Using SIESTA, the minimum optical phonon frequency, shear modulus and bulk modulus were calculated at the BLYP level for 6 crystals of four elements, and the values are summarised in the following table.

<table>
<tr><th>crystal</th><th>min. optical phonon at Γ (cm⁻¹)</th><th>shear modulus (GPa)</th><th>bulk modulus (GPa)</th></tr>
<tr><td>Na2Li4HgPb (P4/mmm)</td><td>42</td><td>10.03</td><td>23</td></tr>
<tr><td>CsRbSiF6 (F-43m)</td><td>65</td><td>6.35</td><td>18</td></tr>
<tr><td>ScCu2IN2 (I-4m2)</td><td>94</td><td>27.88</td><td>101</td></tr>
<tr><td>AlB2PN2 (P3m1)</td><td>171</td><td>102.26</td><td>180</td></tr>
<tr><td>LaGa2BiO6 (R3)</td><td>104</td><td>54.10</td><td>103</td></tr>
<tr><td>ScGa2BiO6 (R3)</td><td>115</td><td>45.53</td><td>103</td></tr>
</table>

Crystals with a higher bulk modulus generally have a higher minimum optical phonon frequency as well. This tendency is not without exceptions. Na2Li4HgPb has a higher bulk modulus than CsRbSiF6 (23 GPa against 18 GPa), yet its minimum optical phonon frequency is lower (42 cm⁻¹ against 65 cm⁻¹). At 171 cm⁻¹, the minimum optical phonon frequency of AlB2PN2 is the highest in the set. The lowest value, 42 cm⁻¹, belongs to Na2Li4HgPb. These calculations cannot establish whether every crystal considered here can actually be synthesised. Some are known only as hypothetical structures.